## Density and band gap for a set of crystals of space group Fm-3m

Listed below are the density and band gap of 10 crystals of space group Fm-3m. All values were obtained from calculations with LDA in Quantum ESPRESSO.

| crystal | density (g/cm³) | band gap (eV) |
|---|---|---|
| Ca2RuH6 | 3.569 | 2.4 |
| Mg2RuH6 | 3.739 | 3.0 |
| Sr2RuH6 | 4.554 | 2.1 |
| Ba2RuH6 | 5.186 | 1.7 |
| Ba2MgSO6 | 6.219 | 1.8 |
| BaSrPb2O6 | 8.167 | 0.0 |
| CoNi7 | 9.719 | 0.0 |
| FeCoPb2O6 | 9.788 | 0.0 |
| NbMo3 | 10.178 | 0.0 |
| AlRe3 | 17.271 | 0.0 |

For most entries, a larger band gap is accompanied by a lower density. An exception is found in Mg2RuH6 and Ca2RuH6: Mg2RuH6 has the larger band gap of the two (3.0 eV against 2.4 eV), yet its density is higher than that of Ca2RuH6 (3.739 g/cm³ against 3.569 g/cm³). Averaged over the 4 crystals that contain hydrogen, the density is 4.262 g/cm³, and averaged over the others, 10.224 g/cm³.